# Table of calculated formation energy, volume per atom and density for crystals that contain arsenic

The table below lists the formation energy, volume per atom and density of 16 crystals that contain arsenic, calculated at the PBE level with CP2K.

```
crystal            formation energy (eV/atom)  volume per atom (Å³)  density (g/cm³)
CoNiAs2 (P-3m1)                        -0.207                 14.30              7.8
FeAgAs (P4/nmm)                         0.059                 15.68              8.4
TaNbAsP (Imm2)                         -0.801                 16.88              9.3
Al3Ga2As3N2 (Cm)                       -0.445                 17.68              4.4
TiSiAs2O (Cm)                          -0.893                 17.90              4.5
LaIr2As2 (P4/nmm)                      -0.712                 19.13             11.7
MgZn5As4 (P-42m)                       -0.049                 21.85              4.9
AgAsSe2 (R-3m)                         -0.085                 21.97              6.4
Ga4SbAs2P (P-42m)                      -0.301                 24.72              4.9
YAs (rock salt)                        -1.597                 24.82              5.5
Ga3SbAs2 (I-4m2)                       -0.260                 26.08              5.1
Ga4Sb2AsP (P3m1)                       -0.219                 26.32              5.0
RbZn2AsS (I-4m2)                       -0.530                 28.07              3.8
AlGa3Bi2As2 (Cm)                       -0.133                 28.43              5.9
MgSnAs2 (I-42d)                        -0.282                 28.99              4.2
InAs (wurtzite)                        -0.245                 29.84              5.3
```

Comparing the formation energy with the density, we find no clear trend in this table. The formation energy is highest for FeAgAs (0.059 eV/atom) and lowest for YAs (-1.597 eV/atom). PBE usually gives volumes slightly larger than measured ones, and hence densities that are slightly too low.